# Table of minimum direct gaps for crystals that contain zirconium

The following minimum direct gaps of 7 crystals that contain zirconium were calculated with the unnamed plane-wave code at the r2SCAN level. The geometries were relaxed with PBE+D3(BJ) prior to these calculations. The formula alone fixes the mean atomic mass, so this column is not a computed result.

```
crystal,mean atomic mass (u),minimum direct gap (eV)
ZrS2 (Pa-3),52,0.679
ZrHfSi2O8 (C2/m),38,3.219
Zr4Se3S5 (Pm),64,0.743
ZrSnS4 (P-3m1),56,1.838
ZrS2 (P2_1/c),52,1.264
Zr2Cd2P3Cl3 (C2/m),61,1.046
ZrSeS (C2/m),67,0.486
```

The minimum direct gap tends to run against the mean atomic mass: a higher mean atomic mass usually comes with a smaller minimum direct gap. The tendency does not hold for Zr2Cd2P3Cl3 and ZrS2 (Pa-3). With a higher mean atomic mass (61 u against 52 u), Zr2Cd2P3Cl3 still has a larger minimum direct gap (1.046 eV against 0.679 eV).